# Basal-plane product of resistivity and mean free path and Debye temperature across crystals that contain tantalum

Let's start with the table. It has 15 crystals that contain tantalum, and the basal-plane product of resistivity and mean free path and Debye temperature for each come from calculations with PBEsol in Quantum ESPRESSO.

```
crystal,structure,basal-plane product of resistivity and mean free path (×10⁻¹⁶ Ω m²),elastic Debye temperature (K)
TaMo2,CdI2 type,7.73,379.1
ZrTaC2,P4/mmm,10.10,651.1
TiTaAl2,P4/mmm,9.78,411.1
TaSi2,I4/mmm,11.77,545.0
Ta2WCN2,P-6m2,17.84,567.7
TaNbC,P3m1,28.30,458.1
TiTa2CN2,P-6m2,7.47,594.5
TaB2,P6/mmm,5.78,656.0
TaW2,I4/mmm,9.19,347.0
TaSiC2,R-3m,11.74,665.9
HfTaC2,P-3m1,12.37,512.5
TaWC,P3m1,11.62,464.6
TaW2Mo,P4/mmm,9.97,365.5
TaWN,P3m1,6.89,357.0
TaNbSi,P3m1,11.17,262.1
```

If you try to match basal-plane product of resistivity and mean free path against Debye temperature, nothing systematic comes out here. The Debye temperature spans from 262.1 K for TaNbSi up to 665.9 K for TaSiC2.